# Table of crystals that contain iridium with Grüneisen parameter, elastic constant C12 and minimum optical phonon frequency

Below are 10 crystals that contain iridium. The columns give their Grüneisen parameter, elastic constant C12 and minimum optical phonon frequency. These values come from PET-OMAD-S calculations in UPET 0.3.1.

```
crystal                Grüneisen parameter at 300 K  C12 (GPa)  min. optical phonon at Γ (cm⁻¹)
TaCu2Ir (P4/mmm)                                4.0        250                              110
IrRu (P-3m1)                                    2.6        183                              105
IrRu (WC type)                                  2.4        187                              181
IrRu (P4/mmm)                                   2.4        132                              163
TiAlAgIr (F-43m)                                2.3        165                               96
Ir2P (antifluorite)                             2.0        148                              182
Al3NiIrRu (P4mm)                                1.9        147                              107
LiAl2Ir (Heusler)                               1.6        117                              204
LaIr2Si2 (I4/mmm)                               0.9        125                              105
TiIrSb (half-Heusler)                           0.6        153                              181
```

LiAl2Ir has the highest minimum optical phonon frequency in the table, at 204 cm⁻¹. TiAlAgIr has the lowest, at 96 cm⁻¹. Knowing the minimum optical phonon frequency does not help to predict the Grüneisen parameter for these crystals.